# Computed values for crystals of three elements: density and volume per atom

Below, 11 crystals of three elements are compared by their density and volume per atom, each calculated with SevenNet-l3i5+D3(BJ) as implemented in SevenNet 0.13.0.

\begin{tabular}{lrrr}
\hline
crystal & structure & density (g/cm³) & volume per atom (Å³) \\
\hline
NaAlS2 & I4\_1/amd & 2.70 & 17.557 \\
Ti3SiO8 & Cmmm & 4.22 & 9.818 \\
GaInS2 & P-6m2 & 4.29 & 24.072 \\
Mg3ZnO4 & C2/m & 4.43 & 9.488 \\
Sr3MgO4 & Pm-3m & 4.67 & 15.616 \\
Y2Ti2O7 & Fd-3m & 4.93 & 11.797 \\
AlInO3 & R32 & 5.89 & 10.709 \\
BaZrO3 & cubic perovskite & 6.06 & 15.158 \\
BaAgAs & P6\_3/mmc & 6.47 & 27.369 \\
HfSeS & R3m & 7.03 & 22.797 \\
HfTiO4 & P2\_1 & 7.88 & 10.196 \\
\hline
\end{tabular}

Among these crystals, HfTiO4 has the highest density at 7.88 g/cm³, while NaAlS2 has the lowest at 2.70 g/cm³. The volume per atom does not follow the density in any clear way across this set. The density follows directly from two numbers: the mean atomic mass, in u, and the volume per atom, in Å³. Their ratio, multiplied by 1.6605, is the density in g/cm³. With a density of 4.22 g/cm³ for Ti3SiO8 and 4.29 g/cm³ for GaInS2, the two are almost alike in this respect, but their volume per atom is quite different: 9.818 Å³ against 24.072 Å³.